Crystals that contain phosphorus: volume per atom, density and formation energy

The following table collects the volume per atom, density and formation energy for 18 crystals that contain phosphorus. Every entry comes from a calculation with PBE in SIESTA.

| crystal | volume per atom (Å³) | density (g/cm³) | formation energy (eV/atom) |
|---|---|---|---|
| Al3B3PN5 (P3m1) | 9.44 | 3.14 | −0.9792 |
| Li3PO4 (Pmn2_1) | 10.11 | 2.38 | −2.3623 |
| BaLi2MgP2O8 (P-3) | 11.55 | 3.75 | −2.5785 |
| Al2Ga4PN5 (P3m1) | 12.78 | 4.70 | −0.7109 |
| LiRu6P4 (P-6m2) | 13.78 | 8.07 | −0.5136 |
| Li3P (P6_3/mmc) | 15.09 | 1.42 | −0.7176 |
| InB2PN2 (Cm) | 15.76 | 3.43 | −0.2260 |
| Ag3P (P6_3/mmc) | 18.02 | 8.17 | 0.1430 |
| Li3PS4 (I-42m) | 20.05 | 1.86 | −1.0272 |
| GaAlP2 (P-4m2) | 21.21 | 3.11 | −0.5333 |
| AlGa3P4 (I-42m) | 21.24 | 3.52 | −0.4737 |
| AlGaInP3 (P3m1) | 23.04 | 3.66 | −0.3923 |
| Ga4SbP3 (R3m) | 23.39 | 4.38 | −0.2992 |
| Al2SbP (P-4m2) | 25.54 | 3.36 | −0.3383 |
| AlIn6As5P2 (Cm) | 28.15 | 4.86 | −0.2855 |
| AlInSbP (Pmm2) | 28.21 | 4.33 | −0.2273 |
| AlInBiP (Pmm2) | 29.66 | 5.34 | −0.0997 |
| RbBaInP2 (P-4m2) | 40.73 | 3.26 | −0.4191 |

Reading down the formation energy column, Ag3P has the highest value at 0.1430 eV/atom, and BaLi2MgP2O8 has the lowest at −2.5785 eV/atom. There is a clear tendency here: where the volume per atom is larger, the formation energy is usually higher too. An exception appears with RbBaInP2 and Ag3P. Although RbBaInP2 has the larger volume per atom (40.73 Å³ against 18.02 Å³), its formation energy of −0.4191 eV/atom is lower than the 0.1430 eV/atom of Ag3P. If we pick out the 5 crystals that contain lithium, their mean formation energy is −1.4398 eV/atom, compared with −0.3724 eV/atom for the remaining ones.